**Minimum direct gap and ionisation energy, computed for films that contain oxygen**

The following table gives minimum direct gap and ionisation energy for 9 films that contain oxygen, as calculated by Quantum ESPRESSO at the LDA level. Input structures: relaxed with PBE.

```
crystal         crystal structure    film  minimum direct gap (eV)  ionisation energy (eV)
Cu2O(111)                   Pn-3m  10.0 Å                     0.51                    5.27
Al2CO(010)                   Ima2   7.8 Å                     0.52                    4.46
Ga2SiGeO7(010)                 Cm   4.1 Å                     0.54                    6.51
In2O3(10-11)                 R-3c   9.2 Å                     0.82                    6.97
HfO2(010)                  P2_1/c  10.4 Å                     1.88                    4.01
ZrO2(010)                  P2_1/c  10.5 Å                     2.11                    4.00
LaYO3(11-20)                 P3m1   7.6 Å                     3.14                    4.54
SiO2(001)                P4_12_12   5.3 Å                     3.29                    8.22
BaCO3(11-20)                  R3m  10.8 Å                     3.97                    5.45
```

Minimum direct gap ranges from 0.51 eV for Cu2O(111) to 3.97 eV for BaCO3(11-20). In this table, ionisation energy does not follow minimum direct gap in any clear way.